Band gap and effective hole mass for a set of crystals of four elements

The table lists the band gap and effective hole mass of 6 crystals of four elements, calculated with optB86b-vdW in VASP. Structural relaxation was done beforehand with PBE+D3(BJ), a different method from that of the calculations themselves. The mean atomic mass in the table is not a result of the calculations but follows directly from the chemical formula.

```
crystal      structure  mean atomic mass (u)  band gap (eV)  hole mass (mₑ)
WMo2Se3S3           Cm                 78.76          0.750             0.8
Ga3InSe2S2        P3m1                 68.26          0.911             0.3
Nb2BiSbCl16         C2                 54.19          1.516             1.9
WMo3Se2S6           Pm                 68.50          0.739             0.7
WMoSeS3             Pm                 75.82          0.774             0.7
NaNbSb2O6         P4mm                 45.54          0.648             1.1
```

There is no obvious connection here between the band gap and the effective hole mass. Taking the 3 crystals that contain molybdenum as a group, their mean band gap is 0.754 eV. The remaining crystals average 1.025 eV.